### Mean nearest-neighbour distance, density of states near the Fermi level and formation energy for a set of crystals that contain zirconium

The values below are calculated, not measured. They give the mean nearest-neighbour distance, density of states near the Fermi level and formation energy of 9 crystals that contain zirconium, from PBEsol runs in SIESTA.

```
crystal,mean nearest-neighbour distance (Å),DOS within 0.2 eV of the Fermi level (states/eV per atom),formation energy (eV/atom)
Zr2VCN2 (Immm),2.20,0.480,-1.476
Zr2HfN3 (Immm),2.25,0.311,-2.180
Zr3Hf2C5 (R-3m),2.32,0.149,-1.018
ZrCo2Si2 (I4/mmm),2.36,0.521,-0.882
Sr3Zr3In2N2 (P-4m2),2.53,0.561,-0.739
Sr3Zr3Co2Ni2 (Cm),2.57,1.025,0.122
ZrPtSiGe (Pm),2.58,0.502,-0.596
Zr2V3W4Mo (Cmm2),2.62,0.965,0.039
ZrGa2 (Fddd),2.63,0.735,-0.363
```

Sr3Zr3Co2Ni2 has the highest formation energy in the table, 0.122 eV/atom. Zr2HfN3 has the lowest, -2.180 eV/atom. The formation energy and the density of states near the Fermi level tend to rise together. A higher formation energy usually comes with a higher density of states near the Fermi level. Among the departures from this tendency is Zr3Hf2C5. Its formation energy of -1.018 eV/atom exceeds the -1.476 eV/atom of Zr2VCN2, whereas its density of states near the Fermi level (0.149 states/eV per atom) is lower than the 0.480 states/eV per atom found for Zr2VCN2. Split the table in two. The 3 crystals that contain nitrogen have a mean formation energy of -1.465 eV/atom. The remaining ones average -0.450 eV/atom.